## Minimum direct gap, electron affinity and ionisation energy: results for films that contain aluminium

For 16 films that contain aluminium, we calculated minimum direct gap, electron affinity and ionisation energy with LDA in SIESTA 5.4.2. The results are in the table. Before the calculations, the structures were relaxed with PBE.

| crystal | crystal structure | film | minimum direct gap (eV) | electron affinity (eV) | ionisation energy (eV) |
|---|---|---|---|---|---|
| Al2InSb2As(11-20) | P3m1 | 4.4 Å | 1.5 | 3.7 | 5.2 |
| AlGa2SbAs2(010) | Cm | 8.4 Å | 1.1 | 4.1 | 5.0 |
| Al3GaSb3As(11-20) | R3m | 10.8 Å | 0.8 | 4.3 | 4.9 |
| Al4GaSb5(11-20) | R3m | 8.8 Å | 1.2 | 4.1 | 4.9 |
| Sc2AlN3(10-10) | P-3m1 | 8.1 Å | 0.8 | 3.3 | 4.0 |
| GaAlAs2(100) | P-4m2 | 18.3 Å | 1.1 | 4.3 | 5.2 |
| Al2GaInN4(010) | Cm | 4.9 Å | 0.9 | 4.6 | 5.5 |
| Al2SbP(010) | Cm | 10.4 Å | 0.9 | 4.5 | 5.2 |
| AlBN2(11-20) | R3m | 5.7 Å | 2.8 | 2.9 | 5.6 |
| AlGaSbP(11-20) | R3m | 4.1 Å | 1.6 | 3.8 | 5.4 |
| Al4C3(11-20) | R-3m | 8.4 Å | 1.1 | 4.0 | 4.9 |
| AlGaIn2N4(11-20) | P3m1 | 8.4 Å | 0.8 | 4.8 | 5.6 |
| AlIn2SbAs2(100) | Imm2 | 6.5 Å | 0.7 | 4.7 | 5.0 |
| AlInCu2Se4(11-20) | P-3m1 | 9.9 Å | 0.7 | 5.1 | 5.6 |
| Al5AsP4(100) | I-4 | 4.4 Å | 1.0 | 4.6 | 5.4 |
| AlGa2Sb3(100) | Imm2 | 4.4 Å | 1.4 | 3.9 | 5.0 |

In most cases, the crystal with the larger minimum direct gap has the smaller electron affinity. GaAlAs2(100) is an exception. Its minimum direct gap is larger than that of Sc2AlN3(10-10) (1.1 eV against 0.8 eV), but its electron affinity is larger (4.3 eV against 3.3 eV). Al5AsP4(100) and Al3GaSb3As(11-20) break the trend too. The minimum direct gap is 1.0 eV for Al5AsP4(100) and 0.8 eV for Al3GaSb3As(11-20), so it is larger for Al5AsP4(100). The electron affinity is 4.6 eV for Al5AsP4(100) and 4.3 eV for Al3GaSb3As(11-20), so Al5AsP4(100)'s electron affinity is larger.